**The electron–phonon coupling constant, mean nearest-neighbour distance, density of states near the Fermi level and basal-plane phonon-limited resistivity at 300 K of crystals that contain tantalum**

In this example, the unnamed code and r2SCAN were used to calculate the electron–phonon coupling constant, mean nearest-neighbour distance, density of states near the Fermi level and basal-plane phonon-limited resistivity at 300 K for 9 crystals that contain tantalum, and the results are collected in the table below.

```
crystal   structure  electron–phonon coupling λ  mean nearest-neighbour distance (Å)  DOS within 0.2 eV of the Fermi level (states/eV per atom)  basal-plane phonon-limited resistivity at 300 K (μΩ cm)
Hf2TaN3       P-6m2                        0.90                               2.2525                                                       0.58                                                       46
HfTaC2        P-3m1                        0.79                               2.2984                                                       0.26                                                       40
Ta2Si     CdI2 type                        0.36                               2.5454                                                       0.36                                                       20
TiTa2C3       P-3m1                        0.69                               2.2058                                                       0.31                                                       19
TaNb2CN2       P3m1                        0.31                               2.2254                                                       0.39                                                       16
TaAlMoC      P6_3mc                        0.40                               2.2923                                                       0.39                                                       15
TiTaAl6      P4/mmm                        0.12                               2.7043                                                       0.26                                                       15
TaRh6Mo       P-6m2                        0.30                               2.6946                                                       0.70                                                       15
TaMo2        P4/mmm                        0.24                               2.7536                                                       0.44                                                        5
```

Next, compare electron–phonon coupling constant and basal-plane phonon-limited resistivity at 300 K. In this table, a larger electron–phonon coupling constant usually goes along with a higher basal-plane phonon-limited resistivity at 300 K. Looking closely, TaAlMoC and TaNb2CN2 do not fit the pattern. The electron–phonon coupling constant is 0.40 for TaAlMoC and 0.31 for TaNb2CN2, while the basal-plane phonon-limited resistivity at 300 K is 15 μΩ cm for TaAlMoC and 16 μΩ cm for TaNb2CN2, so the basal-plane phonon-limited resistivity at 300 K of TaAlMoC is lower. Looking down the column, Hf2TaN3 has the largest electron–phonon coupling constant in the table (0.90), while TiTaAl6 has the smallest (0.12).